**Drude plasma energy and elastic constant C13 of crystals of space group P4mm**

Using the unnamed code with PBEsol, I calculated the Drude plasma energy and elastic constant C13 of 10 crystals of space group P4mm, as listed below.

```
crystal     Drude plasma energy (eV)  C13 (GPa)
TaW2Mo                           7.3     183.07
AlRhRuW                          6.0     214.74
VIrRuGe                          5.9     215.67
Al3NiCuRu                        5.3     135.22
NbAlCuRh                         5.0     148.11
Al3PtRhRu                        4.3     135.47
TiTaV2Ge2                        3.7     108.93
ZrTaV2Ge2                        3.6     106.19
HfTaV2Ge2                        3.6     109.41
Ni2Pd2SiGe                       3.5     147.39
```

Of all the crystals in the table, TaW2Mo came out with the highest Drude plasma energy, 7.3 eV, while Ni2Pd2SiGe came out with the lowest Drude plasma energy, 3.5 eV. There was a general tendency for a higher elastic constant C13 to go with a higher Drude plasma energy. This did not hold for Ni2Pd2SiGe compared with TiTaV2Ge2. With a higher elastic constant C13 of 147.39 GPa against 108.93 GPa, Ni2Pd2SiGe still had a lower Drude plasma energy, 3.5 eV against 3.7 eV.